The following table presents the maximum shift of a host atom and outward shift of the neighbours of 11 iron vacancies, as calculated with SevenNet-0 using SevenNet.

| crystal | crystal structure | defect | max. shift of a host atom (Å) | mean outward shift of neighbours (Å) |
|---|---|---|---|---|
| FePt3 | P4/mmm | Fe vacancy, cell of 31 atoms | 0.01 | -0.01 |
| FeNi6Pt | P4/mmm | Fe vacancy, cell of 31 atoms | 0.02 | -0.02 |
| FeNi4 | I4/m | Fe vacancy, cell of 29 atoms | 0.03 | -0.02 |
| Zr2Fe | I4/mcm | Fe vacancy, cell of 23 atoms | 0.05 | 0.01 |
| FeCo6Pt | P4/mmm | Fe vacancy, cell of 31 atoms | 0.08 | -0.05 |
| AlFe2Co | P4/mmm | Fe vacancy, cell of 31 atoms | 0.12 | -0.01 |
| Fe2NiPdSb12 | P-1 | Fe vacancy (site 2 of 2), cell of 31 atoms | 0.12 | 0.03 |
| FeNiB2 | P2_1/m | Fe vacancy, cell of 31 atoms | 0.15 | 0.03 |
| AlFe3N4 | R3m | Fe vacancy (site 1 of 3), cell of 31 atoms | 0.19 | 0.06 |
| MnFe3F8 | Cmmm | Fe vacancy (site 1 of 2), cell of 23 atoms | 0.30 | 0.22 |
| FeH4Cl2O2 | C2/m | Fe vacancy, cell of 35 atoms | 0.60 | 0.16 |

In general, the maximum shift of a host atom tends to be larger where the outward shift of the neighbours is larger. One deviation concerns the Fe vacancy in FePt3 and the Fe vacancy in FeCo6Pt. The outward shift of the neighbours is larger for the Fe vacancy in FePt3, at -0.01 Å against -0.05 Å, but the maximum shift of a host atom of the Fe vacancy in FePt3, 0.01 Å, is smaller than that of the Fe vacancy in FeCo6Pt, 0.08 Å.

The maximum shift of a host atom ranges from 0.01 Å for the Fe vacancy in FePt3 to 0.60 Å for the Fe vacancy in FeH4Cl2O2. The 3 crystals that contain platinum have a mean maximum shift of a host atom of 0.04 Å, while the remaining crystals have a mean of 0.20 Å.